### Crystals that contain tellurium compared by Fermi velocity and formation energy

Quantum ESPRESSO calculations with PBEsol give the Fermi velocity and formation energy of the 8 crystals that contain tellurium listed here. Mean atomic masses derive from the chemical formulas, not from the calculations.

| crystal | structure | mean atomic mass (u) | mean Fermi velocity (×10⁵ m/s) | formation energy (eV/atom) |
|---|---|---|---|---|
| NaGaTeSe | P4mm | 75 | 7.231 | -0.35 |
| CrFeTe2 | P-3m1 | 91 | 3.720 | 0.06 |
| CdFeTeSe | R3m | 94 | 1.380 | -0.02 |
| GaAgTeSe | P4mm | 96 | 5.579 | 0.07 |
| MnCdTe2 | P-3m1 | 106 | 3.996 | -0.09 |
| YTe | rock salt | 108 | 8.349 | -1.38 |
| AgInTe2 | R3m | 119 | 3.877 | -0.16 |
| HgPbTeSe | R3m | 154 | 6.182 | -0.23 |

Crystals with a higher Fermi velocity mostly have a lower formation energy. Counter to this, the formation energy of GaAgTeSe (0.07 eV/atom) is higher than that of CdFeTeSe (-0.02 eV/atom), although GaAgTeSe has the higher Fermi velocity (5.579 ×10⁵ m/s against 1.380 ×10⁵ m/s). The Fermi velocity is highest for YTe, at 8.349 ×10⁵ m/s, and lowest for CdFeTeSe, at 1.380 ×10⁵ m/s. Calculations of this kind cannot confirm that every crystal here can be made. Some exist only on paper.